**Comparing lattice parameters a in crystals with the zinc-blende structure that contain aluminium**

Using VASP 6.6.1 with PBE, the lattice parameters a were calculated for 7 crystals with the zinc-blende structure that contain aluminium. The table below shows what came out. The mean atomic mass is given for reference. It follows from the formula and is not something the calculations produce.

```json
[
  {"crystal": "AlHg", "mean atomic mass (u)": 114, "a (Å)": 6.13},
  {"crystal": "TaAl", "mean atomic mass (u)": 104, "a (Å)": 6.00},
  {"crystal": "AlNi", "mean atomic mass (u)": 43, "a (Å)": 5.37},
  {"crystal": "TiAl", "mean atomic mass (u)": 37, "a (Å)": 6.02},
  {"crystal": "AlP", "mean atomic mass (u)": 29, "a (Å)": 5.51},
  {"crystal": "AlN", "mean atomic mass (u)": 20, "a (Å)": 4.40},
  {"crystal": "AlC", "mean atomic mass (u)": 19, "a (Å)": 4.66}
]
```

As a rule, crystals with a larger lattice parameter a also have a higher mean atomic mass, though the rule does not hold in every case. TiAl does not follow this pattern. Its lattice parameter a of 6.02 Å is larger than the 6.00 Å of TaAl, yet its mean atomic mass, 37 u, is lower than that of TaAl (104 u). Among these crystals, the lattice parameter a is largest for AlHg, where it reaches 6.13 Å. It is smallest for AlN, at 4.40 Å.